What follows is a table of 12 films with (100) faces together with their surface energy, density of states near the Fermi level and work function. The values are not measured but calculated, using PBEsol as implemented in VASP.

| crystal | crystal structure | film | surface energy (J/m²) | DOS within 0.2 eV of the Fermi level (states/eV per atom) | work function (eV) |
|---|---|---|---|---|---|
| PtSi(100) | Pnma | 13.9 Å | 1.73 | 0.295 | 5.1 |
| Al5Ga(100) | C2/m | 18.1 Å | 1.09 | 0.441 | 4.3 |
| In2Hg(100) | I4/mmm | 5.1 Å | 0.52 | 0.459 | 4.0 |
| BaMg2Pb2(100) | P4/nmm | 4.9 Å | 0.62 | 0.464 | 3.3 |
| CoAuSi2(100) | Pmn2_1 | 5.2 Å | 1.58 | 0.477 | 4.7 |
| NiPd2RuGe2(100) | P4/nmm | 5.5 Å | 1.59 | 0.599 | 4.7 |
| Ca3Au(100) | Pnma | 3.9 Å | 0.59 | 0.681 | 2.7 |
| TiAl3(100) | I4/mmm | 9.5 Å | 1.99 | 0.707 | 4.4 |
| TiWSi2Ge2(100) | C2 | 6.2 Å | 1.84 | 0.711 | 4.4 |
| TiGe2(100) | Fddd | 7.5 Å | 1.81 | 0.838 | 4.1 |
| Ni6SiSe2(100) | I4mm | 3.5 Å | 1.48 | 1.088 | 4.7 |
| LiSc(100) | P4/nmm | 9.6 Å | 0.96 | 1.356 | 3.1 |

The surface energy and the density of states near the Fermi level of these crystals do not appear to be related in any clear way.